Computed volume per atom, density of states near the Fermi level and density of crystals of three elements

For 10 crystals of three elements we compute the volume per atom, density of states near the Fermi level and density with LAK in VASP. The table gives the values. The formula fixes the mean atomic mass, so this column is not a calculated result.

| crystal | volume per atom (Å³) | DOS within 0.2 eV of the Fermi level (states/eV per atom) | mean atomic mass (u) | density (g/cm³) |
|---|---|---|---|---|
| SiGe2Sn3 (Cm) | 29.83 | 0.023 | 88.2 | 4.91 |
| CoNi2Si6 (Immm) | 12.93 | 0.121 | 38.3 | 4.92 |
| SiGe2Pb (P-4m2) | 27.35 | 0.052 | 95.1 | 5.78 |
| Ge3Sn3Pb4 (Imm2) | 36.74 | 0.185 | 140.3 | 6.34 |
| Zr5CN4 (C2/m) | 12.59 | 0.288 | 52.4 | 6.91 |
| VWSi4 (C2/m) | 13.11 | 0.300 | 57.9 | 7.33 |
| TiBiO3 (cubic perovskite) | 12.69 | 0.509 | 61.0 | 7.98 |
| Hf5Al2C3 (R-3m) | 15.99 | 0.254 | 98.2 | 10.20 |
| Ta2SiC (R-3m) | 14.26 | 0.638 | 100.5 | 11.70 |
| Ta2InC (P6_3/mmc) | 16.02 | 0.403 | 122.2 | 12.66 |

Crystals with a higher density of states near the Fermi level mostly have a higher density as well. A case that does not fit is the comparison of VWSi4 (density of states near the Fermi level 0.300 states/eV per atom, density 7.33 g/cm³) with Hf5Al2C3 (density of states near the Fermi level 0.254 states/eV per atom, density 10.20 g/cm³), where the higher density of states near the Fermi level is accompanied by a lower density.